# Crystals of space group Pm that contain selenium: density of states near the Fermi level and lattice parameter b

This table lists the density of states near the Fermi level and lattice parameter b of 7 crystals of space group Pm that contain selenium, as calculated with PBE+D3(BJ) in the unnamed plane-wave code.

| crystal | DOS within 0.2 eV of the Fermi level (states/eV per atom) | b (Å) |
|---|---|---|
| TaSnSe2S2 | 0.42 | 3.5771 |
| NbSnSe2S2 | 0.40 | 3.5942 |
| ZrTiTe2Se2 | 0.32 | 3.6830 |
| ZrTiTeSe3 | 0.29 | 3.6236 |
| TiSnSe3S | 0.27 | 3.5817 |
| In3SbTe3Se3 | 0.18 | 4.1428 |
| HfPtTe2Se2 | 0.16 | 3.8240 |

Density of states near the Fermi level ranges from 0.16 states/eV per atom for HfPtTe2Se2 to 0.42 states/eV per atom for TaSnSe2S2. Lattice parameter b and density of states near the Fermi level tend to move in opposite directions here: a higher density of states near the Fermi level mostly comes with a smaller lattice parameter b.

One exception is ZrTiTe2Se2: its density of states near the Fermi level is higher than that of TiSnSe3S (0.32 states/eV per atom against 0.27 states/eV per atom), yet its lattice parameter b is larger (3.6830 Å against 3.5817 Å). Averaged over the 3 crystals that contain sulfur, the density of states near the Fermi level is 0.36 states/eV per atom. For the rest it is 0.24 states/eV per atom.